The formation energy and volume per atom of 10 crystals that contain rubidium were calculated with PBEsol in VASP 6.6.1 and are listed below.

| crystal | structure | formation energy (eV/atom) | volume per atom (Å³) |
|---|---|---|---|
| RbKNb2O6 | Amm2 | -2.6096 | 13.091 |
| RbInPdO3 | Imm2 | -0.8939 | 14.161 |
| RbScO2 | P6_3/mmc | -2.5003 | 16.296 |
| Rb2CdSeSO6 | R-3m | -1.4793 | 16.432 |
| Rb2Sn2O3 | R-3m | -1.4884 | 22.919 |
| Cs3RbO2 | Pn-3m | -0.9956 | 28.555 |
| RbAu3PI | P3m1 | -0.2670 | 30.984 |
| Rb2InAgBr5Cl | I4mm | -1.2632 | 31.205 |
| Cs2Rb2NCl | Pm | -0.3081 | 36.640 |
| Rb2LiTe3 | Cmcm | -0.7227 | 41.064 |

The formation energy tends to be higher where the volume per atom is larger. An exception: the volume per atom of Rb2Sn2O3 is larger than that of RbInPdO3 (22.919 Å³ against 14.161 Å³), but its formation energy is lower (-1.4884 eV/atom against -0.8939 eV/atom).

Whether each of these crystals can actually be made is not established by the calculations, and some are known only on paper.